### Computed elastic constant C11 and Debye temperature across crystals that contain cadmium

Using VASP with PBE, we obtained the elastic constant C11 and Debye temperature of 13 crystals that contain cadmium, listed below.

| crystal | structure | C11 (GPa) | elastic Debye temperature (K) |
|---|---|---|---|
| MgCd2Te3 | I-4m2 | 56.49 | 165.98 |
| ZnCd2Te2Se | P3m1 | 65.15 | 181.35 |
| CdHgSeS | P3m1 | 67.53 | 168.71 |
| Cd3SnTe4 | P4/mmm | 69.58 | 190.10 |
| Cd3TeS2 | I-4m2 | 73.98 | 189.43 |
| MgCd2SeS2 | P3m1 | 78.81 | 228.65 |
| ZnCd3Se3S | R3m | 78.88 | 206.97 |
| MgCdS2 | R3m | 85.30 | 268.08 |
| CdSe | rock salt | 103.48 | 233.42 |
| YCdPd | half-Heusler | 107.49 | 188.68 |
| CdSnO3 | R-3 | 235.44 | 345.51 |
| CdCo2Si | P4/mmm | 292.38 | 428.18 |
| TaCdO3 | cubic perovskite | 370.03 | 371.77 |

Among these crystals, TaCdO3 has the highest elastic constant C11 (370.03 GPa) and MgCd2Te3 the lowest (56.49 GPa). The elastic constant C11 and the Debye temperature broadly rise together: where the elastic constant C11 is higher, the Debye temperature is mostly higher. Compare YCdPd and MgCd2SeS2: the elastic constant C11 is higher for YCdPd (107.49 GPa against 78.81 GPa), while the Debye temperature of YCdPd is lower (188.68 K against 228.65 K).